## Substitution energy and distance to the site's neighbours across point defects in crystals that contain silicon

We report substitution energy and distance to the site's neighbours of 15 point defects in crystals that contain silicon, all computed with r2SCAN using the unnamed plane-wave code.

| crystal | crystal structure | defect | substitution energy (eV) | mean distance to neighbours (Å) |
|---|---|---|---|---|
| Si2GeO6 | C2 | Al-doped, cell of 36 atoms | −1.11 | 1.7360 |
| WSiC2 | P6_3mc | Nb-doped, cell of 32 atoms | −0.92 | 2.1268 |
| SiB3 | Imma | S-doped, cell of 32 atoms | −0.37 | 1.9130 |
| Si7Sn | R3 | Ga-doped, cell of 32 atoms | −0.24 | 2.4461 |
| Si4Ge5Sn | I-4m2 | Ga-doped, cell of 30 atoms | 0.02 | 2.4412 |
| Ti2MoSi2 | P4/mbm | W-doped, cell of 30 atoms | 0.25 | 2.5626 |
| Al7Si | P4/mmm | Hg-doped, cell of 64 atoms | 0.29 | 2.8729 |
| TaSiC2 | P3m1 | P-doped, cell of 48 atoms | 0.50 | 2.1898 |
| Ti2NiPtSi2 | Pmn2_1 | Pd-doped, cell of 24 atoms | 0.68 | 2.7037 |
| Ti2NbSi2 | P4/mbm | Mn-doped, cell of 30 atoms | 1.66 | 2.5804 |
| ZnAg2SiS4 | Pc | Cu-doped, cell of 32 atoms | 1.67 | 2.2931 |
| ThTc2Si2 | I4/mmm | Sn-doped, +1.6% biaxial strain in the (001) plane, cell of 25 atoms | 1.75 | 2.6464 |
| HfSiC2 | P3m1 | Ga-doped, cell of 72 atoms | 1.82 | 2.1175 |
| MgCu2SiS4 | Pmn2_1 | Sb-doped, cell of 32 atoms | 2.72 | 2.5139 |
| Cd2SiGeO6 | R3 | Ga-doped, cell of 40 atoms | 4.53 | 1.9826 |

Among these crystals, Ga-doped Cd2SiGeO6 shows the highest substitution energy and Al-doped Si2GeO6 the lowest, with 4.53 eV and −1.11 eV. No clear trend links the distance to the site's neighbours to the substitution energy for these crystals. For Nb-doped WSiC2 and Ga-doped HfSiC2, the distances to the site's neighbours are close (2.1268 Å, 2.1175 Å), the substitution energies distinctly apart (−0.92 eV, 1.82 eV).

Defect energies are for neutral defects, with atoms exchanged with the pure elements.